For 8 films with (100) faces, the table gives the work function and density of states near the Fermi level as we calculate them with r2SCAN+rVV10, using the unnamed plane-wave code. We relax the crystal structures with PBEsol before these calculations.

\begin{tabular}{lrrrr}
\hline
crystal & crystal structure & film & work function (eV) & DOS within 0.2 eV of the Fermi level (states/eV per atom) \\
\hline
SrYCoO4(100) & I4mm & 9.2 Å & 3.31 & 0.22 \\
VO2(100) & P4\_2/mnm & 9.1 Å & 5.97 & 0.32 \\
TiNbO4(100) & I-4m2 & 3.9 Å & 3.84 & 0.33 \\
MgMnGe(100) & P4/nmm & 3.8 Å & 4.04 & 0.59 \\
ThFe2SiC(100) & Cmcm & 3.9 Å & 4.06 & 0.77 \\
Co4Pd3(100) & – & 10 Å, Pd at the surface & 4.61 & 0.82 \\
Co4Pd2Pt(100) & – & 10 Å, Pt at the surface & 5.21 & 0.83 \\
LaFeSi(100) & P4/nmm & 10.1 Å & 3.24 & 1.12 \\
\hline
\end{tabular}

LaFeSi(100) gives the smallest work function we find in this table, 3.24 eV, while VO2(100) gives the largest work function, 5.97 eV. The density of states near the Fermi level does not follow the work function in any clear way in this set.